Calculated band gap, electron affinity and ionisation energy for films with (001) faces

Calculated with HSE06@PBE in GPAW, the band gap, electron affinity and ionisation energy of 12 films with (001) faces are collected in the table below. Structures come from a prior relaxation with PBE.

<table>
<tr><th>crystal</th><th>crystal structure</th><th>film</th><th>band gap (eV)</th><th>electron affinity (eV)</th><th>ionisation energy (eV)</th></tr>
<tr><td>KF(001)</td><td>rock salt</td><td>16.3 Å</td><td>7.11</td><td>0.675</td><td>7.8</td></tr>
<tr><td>BaWO4(001)</td><td>I4_1/a</td><td>6.5 Å</td><td>6.38</td><td>1.681</td><td>8.1</td></tr>
<tr><td>ZrGeO4(001)</td><td>I4_1/a</td><td>8.0 Å</td><td>5.49</td><td>3.320</td><td>8.8</td></tr>
<tr><td>KBr(001)</td><td>rock salt</td><td>6.7 Å</td><td>5.42</td><td>1.421</td><td>6.8</td></tr>
<tr><td>Ga2Ge2O7(001)</td><td>C2/c</td><td>4.6 Å</td><td>4.47</td><td>3.783</td><td>8.3</td></tr>
<tr><td>CaMgS2(001)</td><td>–</td><td>10 Å, Ca at the surface</td><td>3.90</td><td>1.358</td><td>5.3</td></tr>
<tr><td>GeO2(001)</td><td>P4_32_12</td><td>9.1 Å</td><td>3.68</td><td>5.812</td><td>9.5</td></tr>
<tr><td>Si(001)</td><td>diamond</td><td>5.5 Å, H-capped</td><td>2.73</td><td>3.070</td><td>5.8</td></tr>
<tr><td>SnO2(001)</td><td>Pbcn</td><td>7.9 Å</td><td>1.93</td><td>6.699</td><td>8.6</td></tr>
<tr><td>SnSe2(001)</td><td>Fd-3m</td><td>5.5 Å</td><td>1.39</td><td>4.735</td><td>6.1</td></tr>
<tr><td>MgTe(001)</td><td>–</td><td>12 Å, Te at the surface</td><td>1.35</td><td>4.085</td><td>5.4</td></tr>
<tr><td>AgP2(001)</td><td>P2_1/c</td><td>18.1 Å</td><td>0.63</td><td>4.876</td><td>5.5</td></tr>
</table>

Crystals with a larger electron affinity mostly have a smaller band gap. Compare ZrGeO4(001) with CaMgS2(001): the electron affinity is 3.320 eV against 1.358 eV, while the band gap is 5.49 eV against 3.90 eV, so ZrGeO4(001) has the larger band gap despite the larger electron affinity.